**Band gap, density, longitudinal speed of sound and Young's modulus of crystals that contain thallium**

We calculated band gap, density, longitudinal speed of sound and Young's modulus for 9 crystals that contain thallium with PBE, using VASP, and put the results in the table below.

```json
[
  {"crystal": "NaTl2 (P6/mmm)", "band gap (eV)": 0.00, "density (g/cm³)": 7.894, "longitudinal speed of sound (km/s)": 1.79, "Young's modulus (GPa)": 11.92},
  {"crystal": "CsTlI2 (P4/mmm)", "band gap (eV)": 2.74, "density (g/cm³)": 5.479, "longitudinal speed of sound (km/s)": 1.86, "Young's modulus (GPa)": 12.30},
  {"crystal": "TlCl (CsCl type)", "band gap (eV)": 2.20, "density (g/cm³)": 6.731, "longitudinal speed of sound (km/s)": 2.21, "Young's modulus (GPa)": 21.13},
  {"crystal": "InTlTe2 (I4/mcm)", "band gap (eV)": 0.58, "density (g/cm³)": 6.870, "longitudinal speed of sound (km/s)": 2.21, "Young's modulus (GPa)": 26.97},
  {"crystal": "CsTlBr3 (cubic perovskite)", "band gap (eV)": 0.00, "density (g/cm³)": 4.726, "longitudinal speed of sound (km/s)": 2.35, "Young's modulus (GPa)": 16.48},
  {"crystal": "KTiTlF6 (P3m1)", "band gap (eV)": 3.86, "density (g/cm³)": 4.513, "longitudinal speed of sound (km/s)": 2.80, "Young's modulus (GPa)": 20.47},
  {"crystal": "LiTlF4 (R-3m)", "band gap (eV)": 2.46, "density (g/cm³)": 6.153, "longitudinal speed of sound (km/s)": 3.58, "Young's modulus (GPa)": 43.70},
  {"crystal": "Sc3TlB (Pm-3m)", "band gap (eV)": 0.00, "density (g/cm³)": 5.631, "longitudinal speed of sound (km/s)": 5.15, "Young's modulus (GPa)": 132.52},
  {"crystal": "Sc3TlC (Pm-3m)", "band gap (eV)": 0.00, "density (g/cm³)": 6.167, "longitudinal speed of sound (km/s)": 5.79, "Young's modulus (GPa)": 191.74}
]
```

The highest longitudinal speed of sound in the table belongs to Sc3TlC, at 5.79 km/s, and the lowest to NaTl2, at 1.79 km/s. Roughly speaking, crystals with a higher longitudinal speed of sound tend to have a higher Young's modulus too. It doesn't hold for KTiTlF6 compared with InTlTe2. Its longitudinal speed of sound is higher (2.80 km/s against 2.21 km/s), yet its Young's modulus, at 20.47 GPa, is lower than that of InTlTe2, at 26.97 GPa.